# Band gaps for crystals of space group R-3m that contain oxygen

Listed: 9 crystals of space group R-3m that contain oxygen, with their band gaps from WC calculations in Elk. The crystal structures were relaxed beforehand with PBEsol. No calculation is needed for the mean atomic mass, which follows from the formula.

| crystal | mean atomic mass (u) | band gap (eV) |
|---|---|---|
| NaCoO2 | 28.5 | 0.9 |
| KScO2 | 29.0 | 3.6 |
| KLaO2 | 52.5 | 3.8 |
| LiGaO2 | 27.2 | 4.0 |
| Hf2NO | 96.7 | 0.0 |
| Nb2CO | 53.5 | 0.0 |
| KYO2 | 40.0 | 4.0 |
| LiAlO2 | 16.5 | 6.4 |
| RbTlO2 | 80.5 | 0.9 |

In the series KScO2 3.6 eV, KYO2 4.0 eV, KLaO2 3.8 eV, one element moves down its group, but the band gap neither rises nor falls throughout. Crystals with a larger band gap mostly have a lower mean atomic mass. KLaO2 and NaCoO2 go against this. KLaO2 has the larger band gap (3.8 eV against 0.9 eV), yet its mean atomic mass is higher: 52.5 u against 28.5 u.